Calculated maximum zone-centre phonon frequency without LO shift and basal-plane phonon-limited resistivity at 300 K of crystals of space group P-6m2

Here we look at 14 crystals of space group P-6m2. Their maximum zone-centre phonon frequency without LO shift and basal-plane phonon-limited resistivity at 300 K, given in the table, come from calculations with r2SCAN carried out in the unnamed plane-wave code.

```
crystal  max. phonon at Γ, no LO shift (cm⁻¹)  basal-plane phonon-limited resistivity at 300 K (μΩ cm)
TiWC2                                     728                                                       64
ZrTiN2                                    665                                                       31
ZrNbN2                                    643                                                       47
TiNb2N3                                   624                                                       43
Mo2BAs                                    596                                                       29
Mo2GeC                                    569                                                       32
Mo2SiP                                    445                                                       19
RuMoGe                                    288                                                       14
CuRu3                                     280                                                        9
TiGa2Ag                                   277                                                       28
BaAlGa                                    260                                                       57
InAg2Au                                   159                                                        8
InAu2Sb                                   156                                                       14
InAu2Sn                                   151                                                       11
```

Broadly speaking, the crystals with a higher basal-plane phonon-limited resistivity at 300 K are also those with a higher maximum zone-centre phonon frequency without LO shift, though the link is a tendency rather than a rule. A case that runs against it is BaAlGa, whose basal-plane phonon-limited resistivity at 300 K of 57 μΩ cm exceeds the 29 μΩ cm of Mo2BAs, while its maximum zone-centre phonon frequency without LO shift of 260 cm⁻¹ is lower than the value for Mo2BAs, 596 cm⁻¹. For the 3 crystals that contain indium, the basal-plane phonon-limited resistivity at 300 K averages 11 μΩ cm, whereas the remaining crystals have a mean of 34 μΩ cm. Of all the crystals in the table, TiWC2 has the highest basal-plane phonon-limited resistivity at 300 K, 64 μΩ cm, and InAg2Au the lowest, 8 μΩ cm.